### Density of states near the Fermi level, minimum optical phonon frequency, lattice parameter a and band gap for a set of crystals of space group R3m

Table 1 lists the density of states near the Fermi level, minimum optical phonon frequency, lattice parameter a and band gap of 7 crystals of space group R3m, calculated at the rev-vdW-DF2 level with CP2K.

```
crystal     DOS within 0.2 eV of the Fermi level (states/eV per atom)  min. optical phonon at Γ (cm⁻¹)   a (Å)  band gap (eV)
TaS2                                                            0.778                            225.9  3.3183            0.0
Ge3C                                                            0.143                             79.3  3.6883            0.0
GaGe2SbTe5                                                      0.330                             19.3  4.2167            0.0
RuPbN2                                                          0.750                             46.2  3.2990            0.0
GePbAs2                                                         0.153                             33.6  4.0517            0.0
Hg2TeS                                                          0.098                             10.1  4.4647            0.0
GaInSbAs                                                        0.139                             38.0  4.3865            0.0
```

Of all entries, TaS2 has the highest minimum optical phonon frequency (225.9 cm⁻¹) and Hg2TeS the lowest (10.1 cm⁻¹). A larger lattice parameter a mostly goes together with a lower minimum optical phonon frequency. One departure from this trend involves TaS2 and RuPbN2: although the lattice parameter a of TaS2 is larger (3.3183 Å versus 3.2990 Å), its minimum optical phonon frequency, 225.9 cm⁻¹, is higher than that of RuPbN2, 46.2 cm⁻¹. TaS2 and RuPbN2 have nearly the same lattice parameter a (3.3183 Å and 3.2990 Å) but clearly different minimum optical phonon frequencies (225.9 cm⁻¹ and 46.2 cm⁻¹).